The table lists the densities of 8 crystals of space group P6_3/mmc that contain silicon, calculated with MACE-MPA-0 in MACE. Values of the mean atomic mass were not calculated but follow from the composition stated in the formula.

| crystal | mean atomic mass (u) | density (g/cm³) |
|---|---|---|
| Ca2Si | 36 | 2.3 |
| Al3Si | 27 | 2.9 |
| Ti3SiC2 | 33 | 4.5 |
| NiSi | 43 | 4.7 |
| V2Si | 43 | 5.5 |
| RuSi | 65 | 6.3 |
| Fe3Si | 49 | 7.3 |
| Co3Si | 51 | 8.0 |

Where the density is higher, the mean atomic mass is mostly higher too. Contrary to this tendency, the mean atomic mass of Al3Si (27 u) is lower than that of Ca2Si (36 u), even though the density of Al3Si (2.9 g/cm³) is higher than that of Ca2Si (2.3 g/cm³). Although its atoms are heavier, Ca2Si is the less dense of the two because they occupy more space, with a volume per atom of 26.34 Å³ against 15.49 Å³ for Al3Si. The highest and lowest values of the density are those of Co3Si (8.0 g/cm³) and Ca2Si (2.3 g/cm³).